Computed values of minimum direct gaps for crystals that contain caesium

The minimum direct gaps of 15 crystals that contain caesium were obtained from SCAN calculations run in GPAW, and the results are tabulated here. All crystals were taken in structures that had already been relaxed with PBEsol. The column of mean atomic mass was derived from the formulas alone.

| crystal | structure | mean atomic mass (u) | minimum direct gap (eV) |
|---|---|---|---|
| CsLiO | Cmcm | 52 | 1.93 |
| CsMgCl3 | R-3m | 53 | 6.12 |
| Cs2TaNbO6 | Fm-3m | 64 | 1.99 |
| Cs2YAgCl6 | P4/mmm | 68 | 2.71 |
| Cs2AgSbCl6 | Fm-3m | 71 | 2.58 |
| CsCuO | Cmcm | 71 | 1.37 |
| Cs2PdC2 | P-3m1 | 79 | 1.87 |
| Cs2AgBiCl6 | Fm-3m | 80 | 2.94 |
| CsCl | rock salt | 84 | 5.56 |
| CsAgO | Cmcm | 86 | 1.69 |
| Cs2SeBr6 | Fm-3m | 92 | 2.35 |
| CsPbBrCl2 | P4/mmm | 98 | 1.87 |
| Cs2AgBiIBr5 | I4mm | 111 | 2.41 |
| CsAuO | Cmcm | 115 | 1.88 |
| Cs2Pt | P6_3/mmc | 154 | 2.03 |

The mean atomic mass and the minimum direct gap appeared unrelated across the table. The calculated minimum direct gap was largest for CsMgCl3 (6.12 eV) and smallest for CsCuO (1.37 eV).